This table summarises the band gap and mean nearest-neighbour distance of 16 crystals that contain selenium. Each value comes from an r2SCAN+rVV10 calculation run in the unnamed plane-wave code.

```
crystal              band gap (eV)  mean nearest-neighbour distance (Å)
Pb6Te3Se2S (Pmm2)              0.5                                3.075
Bi3SbTe5Se (Cm)                0.5                                2.986
NaAuSe (P4/nmm)                0.0                                2.872
GePbSe2 (P4mm)                 0.2                                2.762
Sc2TeSe2 (R-3m)                1.3                                2.697
Hg5TeSe3S (Imm2)               0.0                                2.653
Zn4Se3S (Pm-3m)                0.0                                2.617
GeSnSe2 (Pmc2_1)               1.0                                2.599
Nb2WTe2Se2S2 (P3m1)            0.0                                2.595
VSnSe4 (C2/m)                  0.0                                2.568
Zn2SeS (C2/m)                  0.0                                2.521
ScNb2InSe4S4 (Cm)              0.0                                2.501
Ge4SeS3 (Pm)                   1.3                                2.443
Zn5TeSe3S (Imm2)               1.6                                2.438
NiPt2Se6 (R-3)                 0.0                                2.431
Se2C (Pna2_1)                  2.4                                1.693
```

The mean nearest-neighbour distance does not appear to follow the band gap in any consistent way here. In terms of mean nearest-neighbour distance, the extremes are Pb6Te3Se2S (3.075 Å) and Se2C (1.693 Å).